**Table of mean nearest-neighbour distance and Debye temperature for crystals of space group Imm2**

For 16 crystals of space group Imm2, the mean nearest-neighbour distance and Debye temperature were calculated with SevenNet-0. The calculations were run in SevenNet 0.13.0, and the results are collected in the table.

```
crystal	mean nearest-neighbour distance (Å)	elastic Debye temperature (K)
Cd2SnTe2Se	2.954	172.13
Cd2HgTe3	2.872	129.55
ZrAu7Pt	2.828	107.88
Ga2InSb3	2.726	169.06
AlGaAuSb3	2.690	128.00
Nb2SiS	2.565	360.41
FeCoPt	2.560	268.05
Ta3Nb3As2P4	2.534	339.86
Co3Pd	2.512	348.97
SiGe	2.407	348.02
Hf2Ti2NbC3N2	2.214	582.94
BaSrRu2O6	2.137	317.69
Ti2Mo2CN	2.085	537.54
Zr2TaRuO8	2.036	442.35
Ti2NbSnO8	2.003	570.08
AlGa3InN5	1.977	542.41
```

The largest mean nearest-neighbour distance in the table is found for Cd2SnTe2Se (2.954 Å), the smallest for AlGa3InN5 (1.977 Å). In general, the mean nearest-neighbour distance is smaller where the Debye temperature is higher. An exception is found for Nb2SiS and BaSrRu2O6: the Debye temperature of Nb2SiS is higher (360.41 K against 317.69 K), yet its mean nearest-neighbour distance is larger (2.565 Å against 2.137 Å).